Sheets that contain tungsten compared by mean nearest-neighbour distance, ionisation energy and electron affinity

Here are 7 sheets that contain tungsten. Their mean nearest-neighbour distance, ionisation energy and electron affinity were calculated with LDA in Quantum ESPRESSO.

```
crystal	form	mean nearest-neighbour distance (Å)	ionisation energy (eV)	electron affinity (eV)
WTe2	single layer	2.725	4.91	3.703
WMoTe4	single layer	2.700	5.00	3.821
WTeSe	single layer	2.590	5.05	3.802
WS2	4 layers	2.385	5.30	4.307
WSe2	single layer	2.519	5.35	3.680
WMoSe4	single layer	2.503	5.46	3.895
WMoS4	single layer	2.382	6.05	4.200
```

Crystals with a larger electron affinity mostly have a smaller mean nearest-neighbour distance. WMoTe4 breaks the pattern relative to WSe2, with a larger electron affinity (3.821 eV vs 3.680 eV) but a larger mean nearest-neighbour distance (2.700 Å vs 2.519 Å).